Crystals of three elements: formation energy and density of states near the Fermi level

This screening covers 12 crystals of three elements. For each crystal, the formation energy and density of states near the Fermi level were computed at the PBEsol+SOC level using VASP.

```
crystal,structure,formation energy (eV/atom),DOS within 0.2 eV of the Fermi level (states/eV per atom)
TiMoN2,P-3m1,-1.2009,0.27
YIr2Si2,I4/mmm,-1.1133,0.35
ZrMoN2,P-3m1,-1.0471,0.31
YPd2Si2,I4/mmm,-1.0142,0.50
LuAuSn,half-Heusler,-0.8505,0.08
Ti3InC,Pm-3m,-0.6269,0.68
MgAuSn,half-Heusler,-0.4901,0.34
TaNbC2,P-6m2,-0.1856,0.81
HfNbC2,P-6m2,-0.1731,0.69
NbWC2,P-6m2,-0.1714,0.52
Mg3InC,Pm-3m,0.1245,0.32
NbAlC2,P-6m2,0.1298,0.12
```

Of all crystals listed, NbAlC2 has the highest formation energy (0.1298 eV/atom). TiMoN2 has the lowest formation energy (−1.2009 eV/atom). Formation energy and density of states near the Fermi level show no clear relation in this table. Of the crystals listed, 6 contain carbon. These have a mean formation energy of −0.1505 eV/atom, compared with −0.9527 eV/atom for the remainder.